This entry records minimum direct gaps of 10 crystals that contain oxygen. The values were calculated with r2SCAN, using VASP 6.6.1. The structures used here came from an earlier relaxation with PBEsol. The mean atomic mass was not calculated but followed from the formula.

```
crystal   structure  mean atomic mass (u)  minimum direct gap (eV)
InPO4        P3_121                    35                    3.905
Ba4HfO6        R-3c                    75                    3.547
Nb2Te2O9       Fdd2                    45                    3.350
HfTiO4     P2_12_12                    48                    3.130
KHf2BiO6      I-42m                    70                    2.878
Ba4PtO6        R-3c                    76                    2.261
AgBiO2         C2/m                    87                    2.223
HfSnO4       P4/mmm                    60                    1.554
Cd3TeO6      P2_1/c                    56                    1.255
Zn5CdO6          R3                    45                    0.907
```

The minimum direct gap and the mean atomic mass did not follow each other in any clear way here. Of the crystals listed, InPO4 had the largest minimum direct gap, 3.905 eV, and Zn5CdO6 the smallest minimum direct gap, 0.907 eV.